The table lists mean nearest-neighbour distance, density of states near the Fermi level and work function for 9 films that contain ruthenium. All values were calculated with PBEsol in VASP.

| crystal | crystal structure | film | mean nearest-neighbour distance (Å) | DOS within 0.2 eV of the Fermi level (states/eV per atom) | work function (eV) |
|---|---|---|---|---|---|
| PdRu(10-10) | – | 9 Å, Ru at the surface | 2.62 | 1.848 | 5.39 |
| Ru3Sb(111) | Cu3Au type | 4.5 Å | 2.60 | 1.617 | 4.47 |
| NbAlRu2(110) | Heusler | 8.7 Å | 2.58 | 0.587 | 4.58 |
| IrRu3(100) | Imm2 | 8.1 Å | 2.57 | 1.496 | 4.66 |
| RuRe(11-20) | R-3m | 6.8 Å | 2.56 | 0.999 | 4.58 |
| TiTaCoRu(110) | P4mm | 8.6 Å | 2.53 | 0.840 | 4.52 |
| SrHfRu4Si4(010) | C2/m | 6.2 Å | 2.47 | 0.658 | 4.26 |
| ZrRuP(010) | Pnma | 5.8 Å | 2.45 | 0.666 | 4.13 |
| Ni3Ru(100) | Pmmn | 4.1 Å | 2.41 | 1.787 | 5.25 |

PdRu(10-10) has the largest work function in the table, at 5.39 eV. ZrRuP(010) has the smallest, at 4.13 eV. A larger work function mostly goes with a higher density of states near the Fermi level here. The trend is not followed by NbAlRu2(110) and Ru3Sb(111). The work function of NbAlRu2(110) is larger (4.58 eV, against 4.47 eV for Ru3Sb(111)), while the density of states near the Fermi level of NbAlRu2(110), at 0.587 states/eV per atom, is lower than the 1.617 states/eV per atom of Ru3Sb(111). Similar work function does not imply similar density of states near the Fermi level, as shown by Ru3Sb(111) (4.47 eV, 1.617 states/eV per atom) and TiTaCoRu(110) (4.52 eV, 0.840 states/eV per atom).